Ionisation energy and minimum direct gap for a set of films with (010) faces that contain phosphorus

The table below lists the ionisation energy and minimum direct gap of 7 films with (010) faces that contain phosphorus. All values were calculated with PBE0@PBE in GPAW 26.7.0. We did not relax the structures again. They had already been relaxed with PBE.

<table>
<tr><th>crystal</th><th>crystal structure</th><th>film</th><th>ionisation energy (eV)</th><th>minimum direct gap (eV)</th></tr>
<tr><td>Al2GaP3(010)</td><td>Imm2</td><td>5.8 Å</td><td>6.36</td><td>2.104</td></tr>
<tr><td>Ga5AsP4(010)</td><td>Cm</td><td>5.9 Å</td><td>6.07</td><td>2.198</td></tr>
<tr><td>Al2AsP(010)</td><td>Cm</td><td>17.9 Å</td><td>6.30</td><td>2.823</td></tr>
<tr><td>AlGa2InP4(010)</td><td>Cm</td><td>4.0 Å</td><td>6.47</td><td>3.544</td></tr>
<tr><td>Al2GaAsP2(010)</td><td>Imm2</td><td>7.9 Å</td><td>6.21</td><td>3.110</td></tr>
<tr><td>AlIn2As2P(010)</td><td>Cm</td><td>4.2 Å</td><td>6.16</td><td>3.192</td></tr>
<tr><td>AlGa2P3(010)</td><td>Imm2</td><td>17.5 Å</td><td>6.28</td><td>3.154</td></tr>
</table>

The minimum direct gap ranges from 2.104 eV for Al2GaP3(010) to 3.544 eV for AlGa2InP4(010). We find no clear connection between the minimum direct gap and the ionisation energy for these crystals.